**A table of density and Poisson's ratio for crystals that contain sodium**

For 11 crystals that contain sodium, the table gives the density and Poisson's ratio. These are calculated values, obtained with MACE-MPA-0 in MACE 0.3.16.

```
crystal	structure	density (g/cm³)	Poisson's ratio
NaCuO	P4/mmm	3.8	0.24
NaLiGeTeO6	R3	4.3	0.25
Na2TaNbO6	P4/mmm	5.4	0.27
Na4SeSO8	F222	2.8	0.28
Na4ZnCdS4	I222	2.8	0.31
Na2AgSn	P6_3/mmc	4.3	0.32
NaLiIr2O4	P2/m	9.1	0.33
NaLiAg2O2	C2/c	5.2	0.34
NaCu4SO3	P3m1	5.2	0.38
NaBi2	cubic Laves	7.2	0.39
Na3LiCl4	P-43m	1.6	0.40
```

The density and the Poisson's ratio do not show any clear connection across these crystals.